Below are calculated values of electron affinity and minimum direct gap for 12 films that contain oxygen. All calculations used RPBE in VASP 6.6.1. The geometries used here come from an earlier relaxation with PBEsol.

```
crystal         crystal structure                     film  electron affinity (eV)  minimum direct gap (eV)
HfO2(010)                  P2_1/c                    7.8 Å                   1.814                      1.7
Hf3W2O10(001)                   –    8 Å, W at the surface                   3.323                      0.5
Ti5Se2O8(001)                   –  12 Å, Se at the surface                   5.569                      0.5
ZrSiO4(100)                 I-4m2                    9.3 Å                   2.499                      3.1
Zr2Hf3O10(001)                  –   8 Å, Zr at the surface                   1.866                      3.0
Mg3ZnO4(010)                 C2/m                    4.5 Å                   3.365                      0.7
SnO2(110)                  rutile                   10.1 Å                   6.223                      0.9
ZrHfO4(110)                I4_1/a                    7.1 Å                   2.033                      3.7
MgO(10-10)               P6_3/mmc                    9.1 Å                   1.980                      3.1
TiGe2O6(001)                   C2                    5.8 Å                   4.648                      2.5
Sc2TaNbO8(001)               Immm                    6.8 Å                   3.732                      3.4
SiO2(0001)                 P3_221                    7.3 Å                   4.625                      3.8
```

Sorting by minimum direct gap gives no clear ordering of the electron affinity. Averaged over the 3 crystals that contain zirconium, the minimum direct gap is 3.3 eV. Over the remaining crystals it is 1.9 eV.